### Calculated work function and density of states near the Fermi level for films with (110) faces

This page collects the work function and density of states near the Fermi level of 18 films with (110) faces, as calculated with PBEsol in VASP.

| crystal | crystal structure | film | work function (eV) | DOS within 0.2 eV of the Fermi level (states/eV per atom) |
|---|---|---|---|---|
| MoB4(110) | Immm | 15.2 Å | 5.16 | 0.2 |
| Au(110) | bcc | 9.2 Å | 5.25 | 0.3 |
| LaH2(110) | fluorite | 7.9 Å | 1.89 | 0.3 |
| ZrWTe8(110) | P422 | 18.3 Å | 4.02 | 0.3 |
| WO2(110) | P4_2/mnm | 14.0 Å | 5.22 | 0.3 |
| PtIrSiGe(110) | Pmc2_1 | 9.3 Å | 4.71 | 0.5 |
| AlNi(110) | CsCl type | 14.2 Å | 4.84 | 0.5 |
| TiH2(110) | fluorite | 4.6 Å | 3.32 | 0.6 |
| Al5Co2NiIr2(110) | – | 8 Å, Al at the surface | 4.48 | 0.6 |
| AlWAs(110) | I4mm | 9.3 Å | 4.22 | 0.6 |
| Al4Ni3(110) | C2/m | 3.6 Å | 4.36 | 0.6 |
| MnGa(110) | P4/mmm | 11.3 Å | 4.62 | 0.7 |
| AlCoAg(110) | I4mm | 10.2 Å | 4.69 | 0.7 |
| Fe2CoRh(110) | P4/mmm | 8.2 Å | 4.91 | 0.8 |
| Ti2ZnPd(110) | – | 9 Å, Pd at the surface | 4.24 | 0.9 |
| MnRh(110) | CsCl type | 8.5 Å | 4.68 | 1.1 |
| HfCo2Si(110) | P4/mmm | 3.9 Å | 4.29 | 1.2 |
| NiIrRu2(110) | – | 8 Å, Ni at the surface | 4.94 | 1.4 |

Knowing the work function of a crystal in this table tells one little about its density of states near the Fermi level. Au(110) has the largest work function in the table, at 5.25 eV, while LaH2(110) has the smallest work function, at 1.89 eV. The work function of Fe2CoRh(110) and of NiIrRu2(110) is nearly identical, at 4.91 eV and 4.94 eV, yet the density of states near the Fermi level is 0.8 states/eV per atom for Fe2CoRh(110) and 1.4 states/eV per atom for NiIrRu2(110).